Distance to the site's neighbours and change in volume per atom calculated for point defects in crystals that contain molybdenum

Calculated values of the distance to the site's neighbours and change in volume per atom are reported for 9 point defects in crystals that contain molybdenum. All calculations were performed with LAMMPS 22 Jul 2025 at the EAM level.

```
crystal  crystal structure                                            defect  mean distance to neighbours (Å)  change in volume (%)
Mo                     bcc                                          6.25% Fe                            2.690                  -1.4
NiMo                P4/mmm  12.5% W, +1.6% biaxial strain in the (001) plane                            2.658                  -0.4
TaWMo2                Cmm2                                          11.1% Ti                            2.782                  -0.1
WMo5                  P2/m                                          16.7% Ta                            2.736                   0.2
Ti2Mo5                Fmmm                                             5% Ta                            2.759                   0.5
WMo2             CdI2 type                                          16.7% Zr                            2.779                   1.3
Ta3WMo2               Amm2                                            25% Ag                            2.998                   1.5
WMo3                  Cmmm                                          16.7% Ta                            2.750                   1.5
W3Mo                  Cmmm                                          16.7% Zr                            2.834                   3.5
```

The largest change in volume per atom is found for W3Mo with 16.7% Zr (3.5 %), the smallest for Mo with 6.25% Fe (-1.4 %). Crystals with a larger distance to the site's neighbours tend to show a larger change in volume per atom as well.

One counterexample is found in TaWMo2 with 11.1% Ti, whose distance to the site's neighbours is larger than that of WMo3 with 16.7% Ta (2.782 Å against 2.750 Å) while its change in volume per atom is smaller (-0.1 % against 1.5 %). For the 6 crystals that contain tungsten, the change in volume per atom averages 1.3 %, against -0.4 % for all other entries.